Surface energy and mean nearest-neighbour distance of films with (110) faces

In this section we compare 8 films with (110) faces. With MACE-MPA-0 in MACE 0.3.16, we calculate their surface energy and mean nearest-neighbour distance, which the table lists.

| crystal | crystal structure | film | surface energy (J/m²) | mean nearest-neighbour distance (Å) |
|---|---|---|---|---|
| AlGaCo2(110) | P4/mmm | 8.0 Å | 1.760 | 2.44 |
| CoNiPt2(110) | Pmmm | 4.3 Å | 1.725 | 2.57 |
| Ti4CuAg(110) | P4/mmm | 8.2 Å | 1.574 | 2.69 |
| Zr2Cu(110) | I4/mmm | 4.5 Å | 1.510 | 2.71 |
| CoNiSi4(110) | I4_1/amd | 5.7 Å | 1.407 | 2.30 |
| HfO2(110) | P4_2/mnm | 13.8 Å | 0.871 | 2.03 |
| LiGa2Pd(110) | Heusler | 6.6 Å | 0.679 | 2.64 |
| MgCdTe2(110) | I-42d | 9.1 Å | 0.231 | 2.79 |

For this set of crystals, knowing the surface energy tells us little about the mean nearest-neighbour distance. At 2.79 Å, the mean nearest-neighbour distance of MgCdTe2(110) is the largest mean nearest-neighbour distance in the table. The smallest mean nearest-neighbour distance belongs to HfO2(110), with 2.03 Å.